Calculated density and lattice parameter a for crystals of space group I4/mmm that contain copper

The table lists density and lattice parameter a for 8 crystals of space group I4/mmm that contain copper, calculated with vdW-DF-C09 in SIESTA 5.4.2. The mean atomic mass needs no calculation, since the formula already fixes it.

```
crystal     density (g/cm³)   a (Å)  mean atomic mass (u)
Ba2La2CuO6             6.46  3.7495                    65
Hf2Cu                 12.91  3.1343                   140
MgCu2                  6.13  3.0307                    50
Ba2CuSb2O6             6.45  3.7031                    62
Al2Cu                  4.49  2.7592                    39
Cu2PdH2                9.06  2.8227                    47
Ba2Sc2CuO6             5.46  3.6297                    48
Ba2Tl2CuO6             8.12  3.8312                    77
```

Crystals with a larger lattice parameter a mostly have a higher mean atomic mass as well. Ba2La2CuO6 and Hf2Cu go against this. The lattice parameter a is 3.7495 Å for Ba2La2CuO6 and 3.1343 Å for Hf2Cu, while the mean atomic mass is 65 u for Ba2La2CuO6 and 140 u for Hf2Cu, so Ba2La2CuO6 has the lower mean atomic mass despite its larger lattice parameter a. The 4 crystals that contain oxygen have a mean lattice parameter a of 3.7284 Å. The others average 2.9367 Å. No crystal here exceeds the lattice parameter a of Ba2Tl2CuO6, which is 3.8312 Å, and none falls below that of Al2Cu, which is 2.7592 Å. These results do not show that each crystal can be made. Some of them exist only on paper.